### Calculated effective hole mass and minimum direct gap of crystals of two elements

In this example, 13 crystals of two elements are compared. Their effective hole mass and minimum direct gap were calculated with AM05, using Elk. A different method, PBEsol, had been used to relax the crystal structures before these calculations were made.

| crystal | structure | hole mass (mₑ) | minimum direct gap (eV) |
|---|---|---|---|
| Si3Ge | P3m1 | 0.21 | 0.66 |
| Si2Ge | P-3m1 | 0.18 | 1.20 |
| ZnSe | P6_3mc | 0.27 | 1.35 |
| AlAs | wurtzite | 0.30 | 1.75 |
| TiO2 | fluorite | 0.57 | 1.81 |
| TlI | rock salt | 0.31 | 1.89 |
| AlAs | zinc blende | 0.24 | 1.94 |
| TlCl | rock salt | 0.42 | 2.22 |
| ZnS | P6_3mc | 0.41 | 2.24 |
| RbH | rock salt | 0.84 | 2.84 |
| BAs | zinc blende | 0.23 | 3.24 |
| KH | rock salt | 1.11 | 3.37 |
| ZrO2 | fluorite | 0.70 | 3.79 |

A larger effective hole mass mostly goes with a larger minimum direct gap in this table, but not in every case. An exception to this tendency is formed by TiO2 and BAs. The effective hole mass of TiO2 is larger (0.57 mₑ against 0.23 mₑ), yet its minimum direct gap (1.81 eV) is smaller than that of BAs (3.24 eV). When the mean effective hole mass is taken separately, 0.26 mₑ is obtained for the 3 crystals that contain arsenic and 0.50 mₑ for the others.